This table lists the maximum atomic spin moments of 8 crystals that contain cobalt, which I calculated with PBE in CP2K 2026.2. Before these calculations, the crystal structures were relaxed with LDA. Note on the mean atomic mass: it is derived from the formula, not from the calculations.

```
crystal    structure  max. spin moment of an atom (μB)  mean atomic mass (u)
ZnCo2Au         C2/m                               1.6                    95
CoNi2O3         Immm                               0.0                    37
CdCoF4        P4/mmm                               2.8                    41
Fe7Co          Im-3m                               2.4                    56
FeCoNi2           Cm                               2.7                    58
CoRh           Fd-3m                               1.9                    81
CoRh            R-3m                               1.7                    81
Mn2FeCoB4         Pm                               1.8                    33
```

I could not find a clear link between the mean atomic mass and the maximum atomic spin moment in these data. The maximum atomic spin moment ranges from 0.0 μB for CoNi2O3 up to 2.8 μB for CdCoF4.